We look at 11 crystals that contain titanium. The table gives their volume per atom and density of states near the Fermi level. The values were calculated in GPAW with r2SCAN+D3(BJ). The mean atomic mass was worked out from the formula. It is not a result of the calculations. These calculations do not show whether all of these crystals can be made. Some exist only on paper.

| crystal | structure | volume per atom (Å³) | mean atomic mass (u) | DOS within 0.2 eV of the Fermi level (states/eV per atom) |
|---|---|---|---|---|
| TiS2 | P6_3/mmc | 19.172 | 37.33 | 0.249 |
| TiSeS | P3m1 | 20.353 | 52.97 | 0.167 |
| TiSe2 | P6_3/mmc | 22.053 | 68.60 | 0.285 |
| TiSe2 | P6_3mc | 22.100 | 68.60 | 0.261 |
| TiPtTeSe3 | Pm | 22.616 | 101.24 | 0.123 |
| TiMoTe2Se2 | P3m1 | 23.656 | 92.83 | 0.235 |
| HfTiTe2Se2 | Pm | 26.172 | 106.58 | 0.275 |
| TiSiP2I2 | Pm | 26.359 | 65.28 | 0.240 |
| TiPtTe4 | P2/m | 26.644 | 125.56 | 0.511 |
| TiTe2 | CdI2 type | 26.774 | 101.02 | 0.419 |
| TiTe2 | P6_3/mmc | 27.613 | 101.02 | 0.354 |

Sort the crystals by volume per atom. The mean atomic mass then mostly grows as well. So a larger volume per atom tends to mean a higher mean atomic mass. Compare TiSiP2I2 and TiPtTeSe3. The volume per atom is larger for TiSiP2I2, 26.359 Å³ against 22.616 Å³. Still, the mean atomic mass of TiSiP2I2 is lower, 65.28 u against 101.24 u.

Compare TiSiP2I2 with TiPtTe4. The volume per atom is almost equal, 26.359 Å³ and 26.644 Å³. But the mean atomic mass is 65.28 u for TiSiP2I2 and 125.56 u for TiPtTe4. Split the table in two. The 6 crystals that contain tellurium have a mean volume per atom of 25.579 Å³. The rest have 22.007 Å³.